### Poisson's ratio, lattice parameter c and estimated Vickers hardness across crystals of space group Amm2

This entry covers 6 crystals of space group Amm2. Their Poisson's ratio, lattice parameter c and estimated Vickers hardness come from SevenNet-0 calculations run in SevenNet 0.13.0.

| crystal | Poisson's ratio | c (Å) | estimated Vickers hardness (GPa) |
|---|---|---|---|
| Al4As3P | 0.29 | 11.343 | 5.55 |
| Ga4As3P | 0.31 | 11.371 | 4.31 |
| Ga3InSbAs3 | 0.32 | 11.996 | 3.03 |
| In4As3P | 0.32 | 12.248 | 2.84 |
| In4SbP3 | 0.33 | 12.350 | 2.63 |
| Ga3InSb4 | 0.34 | 12.673 | 2.15 |

Al4As3P has the highest estimated Vickers hardness in the table, at 5.55 GPa, and Ga3InSb4 the lowest, at 2.15 GPa. If you rank the crystals by lattice parameter c, you get the ranking by estimated Vickers hardness turned upside down, with no exceptions. In the series Al4As3P 5.55 GPa, Ga4As3P 4.31 GPa, In4As3P 2.84 GPa, only one element changes, moving down its group, and the estimated Vickers hardness goes down at every step. For the 3 crystals that contain antimony, the mean estimated Vickers hardness is 2.60 GPa, while the other crystals average 4.23 GPa.